Mean nearest-neighbour distance and longitudinal speed of sound of crystals of space group R3m

Each of the 15 crystals of space group R3m below appears with its mean nearest-neighbour distance and longitudinal speed of sound. The values come from calculations with MACE-MPA-0 in MACE.

| crystal | mean nearest-neighbour distance (Å) | longitudinal speed of sound (km/s) |
|---|---|---|
| Mg6CdTe5Se2 | 2.73 | 3.85 |
| Sn2Pb3Se4S | 3.04 | 3.23 |
| Mg2TeS | 2.58 | 4.72 |
| KScPBr | 2.87 | 4.57 |
| Cu3AgPt | 2.63 | 4.23 |
| Mg2Zn2CdO5 | 2.01 | 5.79 |
| ZrHf4PC4 | 2.34 | 6.31 |
| MgPbTeSe | 2.96 | 3.31 |
| TiTa2Co9 | 2.50 | 5.67 |
| GaAlAs2 | 2.48 | 5.26 |
| MnCdO2 | 2.11 | 4.65 |
| ZrHfPb2O6 | 2.13 | 4.84 |
| Zn7Se3S4 | 2.39 | 4.77 |
| Ti2Si3C5 | 1.95 | 9.25 |
| HfCoSi2Ge2 | 2.40 | 5.09 |

On the whole, the mean nearest-neighbour distance falls as the longitudinal speed of sound rises: where the longitudinal speed of sound is higher, the mean nearest-neighbour distance is mostly smaller. One exception involves TiTa2Co9 and MnCdO2. Although TiTa2Co9 has the higher longitudinal speed of sound, with 5.67 km/s against 4.65 km/s, its mean nearest-neighbour distance of 2.50 Å is larger than that of MnCdO2, 2.11 Å. For KScPBr the longitudinal speed of sound is 4.57 km/s and for MnCdO2 it is 4.65 km/s, almost the same, but the mean nearest-neighbour distance reaches 2.87 Å and 2.11 Å respectively.